The table below lists the degree of spin polarisation near the Fermi level, maximum atomic spin moment and density of states near the Fermi level of 10 crystals of three elements, as calculated with LDA in CP2K. The crystal structures used in these calculations had previously been relaxed with PBE. The mean atomic mass given in the table is derived from the composition rather than from the calculations.

| crystal | degree of spin polarisation (%) | max. spin moment of an atom (μB) | DOS within 0.2 eV of the Fermi level (states/eV per atom) | mean atomic mass (u) |
|---|---|---|---|---|
| CoCu3Ag (Imm2) | 68.3 | 1.692 | 0.938 | 71.5 |
| MnFeGe2 (P2_1) | 50.5 | 2.289 | 0.754 | 64.0 |
| YFe2B2 (I4/mmm) | 45.9 | 0.768 | 0.741 | 44.4 |
| MnFeNi2 (I-4m2) | 36.4 | 3.475 | 0.693 | 57.0 |
| Mn3GeC (Pm-3m) | 32.4 | 1.223 | 0.734 | 49.9 |
| MnNiGe (P6_3/mmc) | 25.8 | 3.255 | 0.726 | 62.1 |
| Mn2FeGe (Ama2) | 18.0 | 2.025 | 0.884 | 59.6 |
| Al3Co4Si (R3) | 8.0 | 0.396 | 0.869 | 43.1 |
| MgFeB4 (P6/mmm) | 1.0 | 2.266 | 0.389 | 20.6 |
| MnCrSi2 (P2_1) | 0.2 | 1.464 | 0.793 | 40.8 |

Among the crystals in the table, CoCu3Ag has the highest degree of spin polarisation near the Fermi level, at 68.3 %, while MnCrSi2 has the lowest, at 0.2 %. A higher mean atomic mass is usually accompanied by a higher degree of spin polarisation near the Fermi level in this table. An exception is MnNiGe compared with YFe2B2. Its mean atomic mass is higher: 62.1 u versus 44.4 u. Its degree of spin polarisation near the Fermi level is lower: 25.8 % versus 45.9 %.